Calculations with PBE, performed in VASP 6.6.1, provide the maximum atomic spin moment and density of 16 crystals of space group P3m1, which are shown in the table.

| crystal | max. spin moment of an atom (μB) | density (g/cm³) |
|---|---|---|
| Mn2CoCuGeSn | 3.3 | 8.17 |
| Co2AgIr | 1.8 | 12.67 |
| MnZn5Te6 | 4.3 | 5.30 |
| HfV2CN2 | 0.8 | 8.93 |
| Mn2Zn2Te3Se | 4.2 | 6.30 |
| MnZn4S5 | 4.3 | 3.84 |
| TaNb2Co8Mo | 1.1 | 10.30 |
| Co7SiGe | 1.6 | 8.50 |
| MnCd2SeS2 | 4.3 | 4.52 |
| Co3Ni2Ru | 1.7 | 9.52 |
| Fe3Se2S | 2.8 | 4.96 |
| CoCu5Ag2 | 1.7 | 9.12 |
| MnCoNi | 2.4 | 8.48 |
| ZrHfVO6 | 1.1 | 7.42 |
| CoNiRu | 1.5 | 10.04 |
| MnZnSeS | 4.4 | 4.18 |

A higher density usually goes together with a smaller maximum atomic spin moment in this table. Not every pair follows this rule. With 12.67 g/cm³ against 7.42 g/cm³, Co2AgIr has a higher density than ZrHfVO6, but its maximum atomic spin moment is larger: 1.8 μB compared with 1.1 μB. The largest maximum atomic spin moment in the table belongs to MnZnSeS (4.4 μB), while HfV2CN2 has the smallest (0.8 μB).

Volumes calculated with PBE tend to be slightly larger than measured values, which makes the resulting densities slightly too low.